Table of densities of states near the Fermi level for crystals that contain hafnium

This table holds calculated values, not measured ones: the densities of states near the Fermi level of 15 crystals that contain hafnium, obtained with PBEsol in CP2K. The geometries were fixed in advance by a relaxation with r2SCAN, and these calculations used them as they were. Unlike the other columns, the mean atomic mass follows from the formula alone.

```
crystal	structure	mean atomic mass (u)	DOS within 0.2 eV of the Fermi level (states/eV per atom)
HfNb2Si6	C222	59.2	0.228
HfCu2Si2	I4/mmm	72.4	0.255
HfCdCu2O4	I4mm	60.2	0.263
ZrHfN2	P-3m1	74.4	0.277
Hf5CN4	R-3m	96.0	0.301
Zr2HfN3	Immm	67.2	0.312
HfTi2Nb2N5	R3m	53.0	0.372
HfNiPt2Si4	Pm	92.5	0.422
Hf2TiNbN2	Amm2	87.6	0.436
HfVO4	Cmmm	48.9	0.476
HfV4N5	I4/m	45.2	0.521
HfTi2NiSi4	Pm	55.7	0.546
HfTiSiGe	Cmm2	81.8	0.547
HfV2NiSi4	Pm	56.4	0.635
Hf2Al3Pd	R-3m	90.7	0.848
```

The mean atomic mass and the density of states near the Fermi level do not appear to be related in any clear way here. Compare HfNiPt2Si4 with Hf2Al3Pd. With 92.5 u and 90.7 u, the two are almost alike in mean atomic mass, yet the density of states near the Fermi level is 0.422 states/eV per atom for HfNiPt2Si4 and 0.848 states/eV per atom for Hf2Al3Pd.